The table below lists the minimum direct gap and effective hole mass of 9 crystals that contain antimony, as calculated with LDA in CP2K 2026.2. Before the calculations, the structures were relaxed with r2SCAN.

| crystal | minimum direct gap (eV) | hole mass (mₑ) |
|---|---|---|
| Al7Sb3As4 (R3m) | 0.5 | 0.252 |
| Na3SbSeS3 (R3m) | 1.6 | 0.875 |
| Mg2Sb2O7 (C2/m) | 2.4 | 3.053 |
| GaAlSb2 (Cm) | 0.3 | 0.085 |
| Al5SbAs3P (Cm) | 0.9 | 0.342 |
| Al8SbAs7 (Pm) | 1.2 | 0.281 |
| Al6Sb5P (Pmm2) | 0.7 | 0.283 |
| Al6Sb3As2P (Cm) | 0.6 | 0.224 |
| Al3GaSb4 (Cc) | 0.7 | 0.123 |

Of all the entries, Mg2Sb2O7 shows the largest effective hole mass (3.053 mₑ) and GaAlSb2 the smallest (0.085 mₑ). A larger minimum direct gap is usually accompanied by a larger effective hole mass in this table. Not every pair follows the trend. Al3GaSb4, whose minimum direct gap is larger than that of Al7Sb3As4 (0.7 eV versus 0.5 eV), has an effective hole mass of 0.123 mₑ, which is smaller than the 0.252 mₑ found for Al7Sb3As4.